**Crystals that contain caesium: band gap, density and mean nearest-neighbour distance**

We report calculated band gap, density and mean nearest-neighbour distance for 8 crystals that contain caesium. Calculations used PBE in GPAW.

```
crystal       structure  band gap (eV)  density (g/cm³)  mean nearest-neighbour distance (Å)
CsW2O6            Fd-3m           0.00              7.0                                 2.09
CsSnPbF5           Fmmm           3.32              5.2                                 2.37
CsSnI3             Pnma           2.08              4.4                                 3.31
Cs4PbBr6           R-3c           3.88              4.0                                 3.31
CsRbI8               Pc           1.75              3.9                                 3.11
Cs2SnICl5          I4mm           1.68              3.4                                 2.83
CsRbSnBr2Cl4      I-4m2           2.04              3.4                                 2.81
CsRbLi4Cl6         C2/m           5.20              2.6                                 2.59
```

No correlation between mean nearest-neighbour distance and band gap can be identified from these values.

With PBE, volumes come out slightly large and densities correspondingly slightly small.